**Crystals of space group C2/m: band gaps**

For 8 crystals of space group C2/m, the band gaps were calculated in VASP at the r2SCAN+rVV10 level and are listed in the table. Structures come from an earlier relaxation with r2SCAN+D3(BJ). Mean atomic masses come directly from the formulas, not from the calculations.

```
crystal   band gap (eV)  mean atomic mass (u)
Pt3SnTe8          0.000                143.73
MoSeS             0.956                 68.99
GeSeS             0.224                 61.22
Pt3SnS8           1.169                 80.04
ZrHf3Se8          0.725                104.87
InSbS3            0.000                 66.55
InSe              1.325                 96.90
Pt3SnSe8          0.322                111.31
```

The band gap varies without a clear pattern when the crystals are ordered by mean atomic mass. Going down the group, the band gap falls at each step: Pt3SnS8 1.169 eV, Pt3SnSe8 0.322 eV, Pt3SnTe8 0.000 eV.